Surface energy and mean nearest-neighbour distance of films that contain lead

Here we collect 10 films that contain lead. For each, the surface energy and mean nearest-neighbour distance were calculated with SevenNet-0, using SevenNet.

| crystal | crystal structure | film | surface energy (J/m²) | mean nearest-neighbour distance (Å) |
|---|---|---|---|---|
| GePbO4(010) | Cmmm | 10.3 Å | 0.665 | 1.985 |
| Pb5Te3Se2(010) | C2/m | 9.5 Å | 0.152 | 3.095 |
| MgSnPbSe3(11-20) | P3m1 | 6.2 Å | 0.360 | 2.708 |
| SnPb2SeS2(11-20) | P3m1 | 8.5 Å | 0.160 | 2.719 |
| Sn4Pb2Te3Se3(110) | P2/m | 11.3 Å | 0.201 | 2.912 |
| Si3PbC4(11-20) | P3m1 | 4.9 Å | 1.235 | 1.847 |
| MgPbSeS(11-20) | P-6m2 | 5.9 Å | 0.408 | 2.654 |
| PbTe(001) | rock salt | 9.7 Å | 0.158 | 3.182 |
| CaTiBePb2(100) | P4/nmm | 9.0 Å | 0.527 | 2.672 |
| Sn3PbO8(100) | Cmmm | 6.8 Å | 0.750 | 2.049 |

There is a general tendency for the mean nearest-neighbour distance to be smaller in crystals whose surface energy is higher. Not every pair follows this. Although Sn4Pb2Te3Se3(110) has a higher surface energy than SnPb2SeS2(11-20) (0.201 J/m² against 0.160 J/m²), its mean nearest-neighbour distance is larger (2.912 Å against 2.719 Å).